### Data for crystals of space group R-3c: lattice parameter a and density

For each of 11 crystals of space group R-3c, the table gives the lattice parameter a and density as calculated with PBEsol+D3(BJ) in SIESTA.

```
crystal  a (Å)  density (g/cm³)
In2O3    5.545             7.19
LaAlO3   5.319             6.70
CdCO3    4.952             5.07
MgCO3    4.654             3.05
MgSiO3   4.991             3.27
MgGeO3   5.141             4.52
Al2O3    4.772             3.98
ZnCO3    4.661             4.50
GaF3     4.830             4.73
Ga2O3    5.019             6.40
LiNO3    4.665             2.48
```

A higher density mostly goes with a larger lattice parameter a in these crystals. The trend does not hold for CdCO3 relative to MgGeO3: density 5.07 g/cm³ against 4.52 g/cm³, lattice parameter a 4.952 Å against 5.141 Å. The crystal with the higher density thus has the smaller lattice parameter a.